Gap between filled and empty levels and maximum atomic spin moment calculated for point defects in crystals that contain aluminium

This table reports the gap between filled and empty levels and maximum atomic spin moment of 14 point defects in crystals that contain aluminium, calculated with PBE0@PBE using GPAW 26.7.0. Structural relaxation had been carried out separately with PBE, prior to the calculations reported here.

| crystal | crystal structure | defect | gap between filled and empty levels (eV) | max. spin moment of an atom (μB) |
|---|---|---|---|---|
| AlGaF6 | R-3 | F interstitial, cell of 33 atoms | 4.922 | 0.57 |
| NaAlO2 | R-3m | H interstitial, cell of 53 atoms | 3.967 | 0.22 |
| Al2O3 | R-3c | N-doped, cell of 40 atoms | 3.607 | 0.27 |
| AlN | wurtzite | N interstitial, cell of 37 atoms | 2.449 | 0.21 |
| La2YAlO6 | R-3 | 8.33% N | 2.429 | 0.26 |
| AlB2N3 | Cm | N vacancy (next to 2 B), cell of 29 atoms | 2.207 | 0.07 |
| CsAlO2 | Fd-3m | Al interstitial, cell of 33 atoms | 2.127 | 0.13 |
| AlBi3O6 | R3 | Sn-doped, cell of 30 atoms | 1.698 | 0.19 |
| AlBN2 | P-4m2 | N vacancy, cell of 31 atoms | 1.568 | 0.06 |
| AlGa4InN6 | P3m1 | Ga interstitial, cell of 37 atoms | 1.372 | 0.13 |
| Al5GaN6 | Cm | Al vacancy (site 4 of 5), cell of 35 atoms | 1.286 | 0.22 |
| ZnAl2Se4 | I-4 | Al vacancy (site 1 of 2), cell of 34 atoms | 1.174 | 0.24 |
| GaAlN2 | Cm | Al vacancy (site 1 of 3), cell of 35 atoms | 1.107 | 0.23 |
| Al3Ga2InN6 | Cm | Ga vacancy (site 1 of 2), cell of 35 atoms | 0.927 | 0.23 |

Comparing the maximum atomic spin moment with the gap between filled and empty levels across the table reveals no systematic trend. A mean gap between filled and empty levels of 1.559 eV is found for the 7 entries that contain nitrogen, while the remaining entries give 2.846 eV. Of all entries, the Ga vacancy in Al3Ga2InN6 has the smallest gap between filled and empty levels at 0.927 eV, whereas the F interstitial in AlGaF6 reaches 4.922 eV, the largest gap between filled and empty levels listed.